A look at the density of states near the Fermi level and work function of films with (0001) faces

For this comparison I took 12 films with (0001) faces and calculated their density of states near the Fermi level and work function with PBE, using CP2K.

```
crystal	crystal structure	film	DOS within 0.2 eV of the Fermi level (states/eV per atom)	work function (eV)
Zr(0001)	P6/mmm	5.2 Å	1.537	3.7
Ru(0001)	hcp	10.7 Å	1.215	5.0
Zr3N2(0001)	R-3c	5.2 Å	1.065	4.5
NbMo2(0001)	CdI2 type	11.2 Å	0.890	4.0
Ti2Ta3Si10(0001)	–	11 Å, Ti at the surface	0.745	4.0
TaSi2(0001)	–	11 Å, Ta at the surface	0.725	4.4
TaGe2(0001)	–	11 Å, Ge at the surface	0.688	4.5
Nb3Te4(0001)	P6_3/m	3.7 Å	0.667	4.3
InGe2(0001)	–	8 Å, Ge at the surface	0.661	4.6
Mg2ScAu(0001)	–	8 Å, Sc at the surface	0.630	2.4
InAg2(0001)	–	8 Å, Ag at the surface	0.388	4.2
Pt2Si3(0001)	P6_3/mmc	18.1 Å	0.313	4.4
```

The work functions range from 2.4 eV for Mg2ScAu(0001) up to 5.0 eV for Ru(0001). In this table I find no clear connection between the work function and the density of states near the Fermi level.